Table of band gaps for crystals of space group P31m

We ran WC calculations in Quantum ESPRESSO for 8 crystals of space group P31m, and the table gives their band gaps. All structures used here come from a prior relaxation with PBEsol. The column for mean atomic mass is taken from the formula, not from the calculations.

| crystal | band gap (eV) | mean atomic mass (u) |
|---|---|---|
| Y3AlIn2N6 | 0.692 | 50.62 |
| GaIn5N6 | 0.000 | 60.66 |
| Sc2AlIn3N6 | 1.375 | 45.45 |
| AlGa3In2N6 | 1.202 | 45.82 |
| Hg3Pb3TeSe2S3 | 0.307 | 133.76 |
| ScAl2In3N6 | 1.230 | 43.95 |
| Cd3Hg3TeSe2S3 | 0.000 | 110.06 |
| Al5GaN6 | 3.649 | 24.06 |

Averaged over the 5 crystals that contain aluminium, the band gap is 1.630 eV, against 0.102 eV for the rest. There is a tendency for the mean atomic mass to be lower in crystals whose band gap is larger. Hg3Pb3TeSe2S3 and GaIn5N6 go against this. The band gap is 0.307 eV for Hg3Pb3TeSe2S3 and 0.000 eV for GaIn5N6, while the mean atomic mass is 133.76 u for Hg3Pb3TeSe2S3 and 60.66 u for GaIn5N6, so Hg3Pb3TeSe2S3 has the higher mean atomic mass despite its larger band gap.

Keep in mind that these calculations say nothing about whether every crystal here can actually be made. Some exist only on paper.